Below are 10 point defects in crystals that contain molybdenum with their change in volume per atom and distance to the site's neighbours. All values come from GFN1-xTB calculations run in tblite.

```
crystal     crystal structure                      defect  change in volume (%)  mean distance to neighbours (Å)
TaMo3Se2S6                 Pm  Cl-doped, cell of 24 atoms                   1.3                            2.600
WMoS4                   P-3m1                    4.17% Cl                   0.5                            2.631
NbWMo2S8                 P3m1  Sc-doped, cell of 36 atoms                   0.5                            2.472
Mo3Se4                    R-3                    6.25% Te                   0.3                            2.769
WMoSeS3                  P3m1                     4.17% P                  -0.6                            2.446
W3MoSe3S5                  Cm  As-doped, cell of 24 atoms                  -2.9                            2.540
TaWMo2Se8                Pmm2  Sb-doped, cell of 24 atoms                  -3.0                            2.863
W3MoSe6S2                P3m1                    16.7% Sb                  -3.2                            2.745
Mo2SeS3                Pmn2_1                     16.7% P                  -3.7                            2.514
MoSe2                P6_3/mmc  As-doped, cell of 24 atoms                  -3.8                            2.618
```

The change in volume per atom and the distance to the site's neighbours show no clear relation in this table.